# Computed band gap and interlayer binding energy of sheets that contain selenium

GPAW calculations with LDA give the band gap and interlayer binding energy of the 8 sheets that contain selenium listed here.

| crystal | form | band gap (eV) | binding energy of the two layers (J/m²) |
|---|---|---|---|
| BiAsTeSe2 | parallel, Te over Se | 0.4 | 0.1252 |
| GaInSe2 | turned 180°, Se over In | 1.1 | 0.1542 |
| HfSeS | turned 180°, S over S | 0.5 | 0.1700 |
| GaSe | parallel, Se over Se | 1.8 | 0.0656 |
| WSe2 | turned 180°, Se over Se | 1.5 | 0.0885 |
| WTeSe | parallel, Se over Te | 0.9 | 0.0853 |
| TiSe2 | parallel, Se over Ti | 0.0 | 0.2175 |
| GeSeS | turned 180°, S over S | 0.0 | 0.2030 |

Band gap and interlayer binding energy tend to move in opposite directions across the table. Counter to this, the interlayer binding energy of GaInSe2 (0.1542 J/m²) is higher than that of BiAsTeSe2 (0.1252 J/m²), although GaInSe2 has the larger band gap (1.1 eV against 0.4 eV).